Computed density of states near the Fermi level and maximum shift of a host atom of point defects in crystals that contain molybdenum

For 14 point defects in crystals that contain molybdenum, density of states near the Fermi level and maximum shift of a host atom were calculated with PBEsol in the unnamed code. The table sums up what came out.

| crystal | crystal structure | defect | DOS within 0.4 eV of the Fermi level (states/eV per atom) | max. shift of a host atom (Å) |
|---|---|---|---|---|
| WMo3 | P4/mmm | Mo-on-W antisite, cell of 32 atoms | 0.60 | 0.00 |
| NiMoP | P-62m | Mo vacancy, cell of 26 atoms | 0.60 | 0.06 |
| TiNb2Mo4 | Fmm2 | Ti vacancy, cell of 27 atoms | 0.84 | 0.07 |
| Fe2MoB4 | Immm | B vacancy (9-fold site), cell of 34 atoms | 0.56 | 0.09 |
| HfMoCN | P3m1 | Hf vacancy, cell of 35 atoms | 0.33 | 0.10 |
| TaMoN2 | P-6 | Mo vacancy (site 2 of 3), cell of 35 atoms | 0.34 | 0.11 |
| TaV2MoC4 | C2/m | Mo vacancy, cell of 31 atoms | 0.43 | 0.11 |
| HfMoN2 | P-6m2 | N vacancy (next to 2 Hf and 3 Mo), cell of 31 atoms | 0.46 | 0.11 |
| MoSiC2 | P3m1 | Mo vacancy (site 2 of 2), cell of 31 atoms | 0.42 | 0.13 |
| MoO3 | ReO3 type | Mo interstitial, cell of 33 atoms | 0.38 | 0.17 |
| NbMo3As4 | Pm | As-on-Mo antisite (site 2 of 3), −1% biaxial strain in the (001) plane, cell of 32 atoms | 0.54 | 0.19 |
| Al8Mo3 | C2/m | Mo vacancy (11-fold site), cell of 32 atoms | 0.29 | 0.20 |
| Ti2MoSi6 | C222 | O interstitial, cell of 37 atoms | 0.32 | 0.35 |
| Ti3Mo3P4C2 | P-3m1 | Ti interstitial, cell of 49 atoms | 0.42 | 1.80 |

Sorting by maximum shift of a host atom mostly sorts by density of states near the Fermi level in reverse: crystals with a larger maximum shift of a host atom generally show a lower density of states near the Fermi level. The trend breaks for the As-on-Mo antisite in NbMo3As4 and the Hf vacancy in HfMoCN. With 0.19 Å against 0.10 Å, the maximum shift of a host atom of the As-on-Mo antisite in NbMo3As4 is larger, while its density of states near the Fermi level of 0.54 states/eV per atom is higher than the 0.33 states/eV per atom of the Hf vacancy in HfMoCN. The highest density of states near the Fermi level in the table belongs to the Ti vacancy in TiNb2Mo4, at 0.84 states/eV per atom, and the lowest to the Mo vacancy in Al8Mo3, at 0.29 states/eV per atom.